**Change in volume per atom and maximum gap near the Fermi level of point defects in crystals that contain barium**

Using VASP with PBEsol, we calculated the change in volume per atom and maximum gap near the Fermi level for 11 point defects in crystals that contain barium. The table shows what came out.

```
crystal	crystal structure	defect	change in volume (%)	max. gap near the Fermi level (eV)
BaS	rock salt	12.5% La	-3.977	1.737
BaZrB2O6	R-3	V-doped, cell of 40 atoms	-2.654	1.841
BaFe2S4	P6_322	Ni-doped, cell of 28 atoms	-1.155	0.203
BaSr7Ti8O24	Pm-3m	La-doped, cell of 40 atoms	0.097	2.025
BaTiO3	Pmm2	Nb-doped, −3% biaxial strain in the (100) plane, cell of 40 atoms	0.473	1.768
BaSnO3	cubic perovskite	Zr-doped, cell of 35 atoms	0.552	1.652
BaZrO3	I4/mcm	N-doped, cell of 30 atoms	0.619	2.129
BaCd2P2	P-3m1	As-doped, cell of 30 atoms	0.648	0.647
Ba2MgB2O6	R-3m	25% Si	2.428	1.984
BaIF	P4/nmm	S-doped, cell of 24 atoms	3.544	2.922
Ba2SrTi3O9	P4mm	11.1% Cl	12.196	1.028
```

The change in volume per atom spans from -3.977 % for BaS with 12.5% La to 12.196 % for Ba2SrTi3O9 with 11.1% Cl. For these crystals, the maximum gap near the Fermi level and the change in volume per atom seem to vary independently of each other. If we split the table, the 3 crystals that contain titanium come to a mean change in volume per atom of 4.255 %, compared with 0.001 % for the others.